Formation energy and minimum direct gap of crystals that contain zirconium

Below, the formation energy and minimum direct gap of 15 crystals that contain zirconium are shown. These values were obtained from PBE calculations in GPAW 26.7.0.

| crystal | structure | formation energy (eV/atom) | minimum direct gap (eV) |
|---|---|---|---|
| MgZrB2O6 | R-3 | -2.80 | 4.300 |
| ZrHf2SiO8 | I-4m2 | -3.11 | 4.186 |
| CaZrO3 | Pnma | -3.31 | 4.000 |
| Zr2HfGeO8 | P-42m | -2.99 | 3.853 |
| ZrSiO4 | P2/c | -2.82 | 3.815 |
| SrZrHfSnO6 | R3m | -2.87 | 3.431 |
| Ba2SrZr3O9 | P-3m1 | -3.28 | 3.406 |
| SrZrHfPbO6 | Pm | -2.89 | 3.349 |
| Sr7CaZr8O24 | Pm-3m | -3.25 | 3.316 |
| BaZrSnPbO6 | F-43m | -2.34 | 3.110 |
| SrZrTiPbO6 | Pm | -2.78 | 2.894 |
| ZrTiGe2O6 | I4mm | -2.21 | 2.816 |
| Sr3ZrSn2O9 | Cmmm | -2.55 | 2.775 |
| ZrWN2O2 | Pc | -1.69 | 1.331 |
| Li5ZrP3 | C2/c | -0.82 | 0.937 |

At the top of the range in minimum direct gap stands MgZrB2O6, with 4.300 eV. At the bottom stands Li5ZrP3, with 0.937 eV. Crystals with a larger minimum direct gap mostly have a lower formation energy. This is a tendency, not a strict rule. Against this tendency, the formation energy of MgZrB2O6 (-2.80 eV/atom) is higher than that of Ba2SrZr3O9 (-3.28 eV/atom), although MgZrB2O6 has a larger minimum direct gap (4.300 eV against 3.406 eV). ZrSiO4 and Sr7CaZr8O24 also go against the tendency. ZrSiO4 has the larger minimum direct gap (3.815 eV against 3.316 eV). Yet its formation energy is higher than that of Sr7CaZr8O24: -2.82 eV/atom against -3.25 eV/atom.